In this exercise we look at 18 cadmium-doped crystals that contain phosphorus. For each one, the change in volume per atom and substitution energy were calculated with PET-MAD-S 1.6, using UPET.

```
crystal     crystal structure                                                                defect  change in volume (%)  substitution energy (eV)
Al5GaPN5                 P3m1                                            Cd-doped, cell of 36 atoms                  2.76                       4.0
LiNi2P2                I4/mmm                                            Cd-doped, cell of 25 atoms                  1.88                       1.9
Al4GaP5                   R3m                                            Cd-doped, cell of 30 atoms                  1.61                       1.8
AlP               zinc blende                                            Cd-doped, cell of 32 atoms                  1.49                       1.7
Al2AsP                    R3m                                            Cd-doped, cell of 28 atoms                  1.42                       1.6
Al4AsP3                  Amm2   Cd-doped, −1.2% biaxial strain in the (001) plane, cell of 32 atoms                  1.00                       1.6
AlGaAsP                  Pmm2                                            Cd-doped, cell of 32 atoms                  1.28                       1.5
Al2In2AsP3               Pmm2                                            Cd-doped, cell of 32 atoms                  1.32                       1.2
Ga3AsP2                Cmc2_1                                            Cd-doped, cell of 24 atoms                  1.92                       1.2
In2AsP                    R3m    Cd-doped, +3% biaxial strain in the (0001) plane, cell of 28 atoms                 −0.19                       0.8
Al2InP3                  P3m1  Cd-doped, −2.4% biaxial strain in the (0001) plane, cell of 24 atoms                  0.23                       0.8
Ga2In2AsP3                R3m                                            Cd-doped, cell of 32 atoms                 −0.19                       0.7
AlIn3As3P                P3m1                                            Cd-doped, cell of 32 atoms                 −0.15                       0.7
InPt5P                 P4/mmm                                            Cd-doped, cell of 28 atoms                 −0.05                       0.6
In3Sb2P                  P3m1                                            Cd-doped, cell of 24 atoms                 −0.63                       0.5
In2SbP                    R3m                                            Cd-doped, cell of 28 atoms                 −0.57                       0.5
ZnSnAsP                  Pmm2                                            Cd-doped, cell of 32 atoms                  1.43                       0.4
AlInSbP                  P3m1                                            Cd-doped, cell of 36 atoms                 −0.67                       0.2
```

As a rule, change in volume per atom and substitution energy move together in this table. A larger change in volume per atom tends to come with a higher substitution energy, though not in every case. A departure from this is found for Cd-doped ZnSnAsP and Cd-doped In2AsP. Although the change in volume per atom of Cd-doped ZnSnAsP is larger (1.43 % versus −0.19 %), its substitution energy is lower (0.4 eV versus 0.8 eV). These are neutral defects, and the energies count atoms as exchanged with the pure elements.